Calculated density and mean nearest-neighbour distance of crystals of space group P3m1

Calculations with PET-OMat-S in UPET 0.3.1 give the density and mean nearest-neighbour distance of 8 crystals of space group P3m1, collected in the table. The column of mean atomic mass is derived from the formula alone.

| crystal | mean atomic mass (u) | density (g/cm³) | mean nearest-neighbour distance (Å) |
|---|---|---|---|
| AlB2N3 | 15.10 | 3.3 | 1.605 |
| CaTiN2 | 28.99 | 3.7 | 2.152 |
| B2AsP | 31.88 | 4.1 | 2.002 |
| Al4Ni3Cu2Ru | 51.22 | 6.1 | 2.415 |
| Ga8As7N | 68.52 | 5.2 | 2.324 |
| InCuAg2 | 98.53 | 8.9 | 2.751 |
| Hf2CoCuSn2 | 119.48 | 10.7 | 2.650 |
| Pt7Rh3 | 167.43 | 18.2 | 2.741 |

Among these crystals, the mean nearest-neighbour distance of InCuAg2 is largest, at 2.751 Å. That of AlB2N3 is smallest, at 1.605 Å. Crystals with a higher density tend to have a larger mean nearest-neighbour distance as well. Compared with CaTiN2, B2AsP has a higher density, 4.1 g/cm³ against 3.7 g/cm³, and nevertheless a smaller mean nearest-neighbour distance, 2.002 Å against 2.152 Å.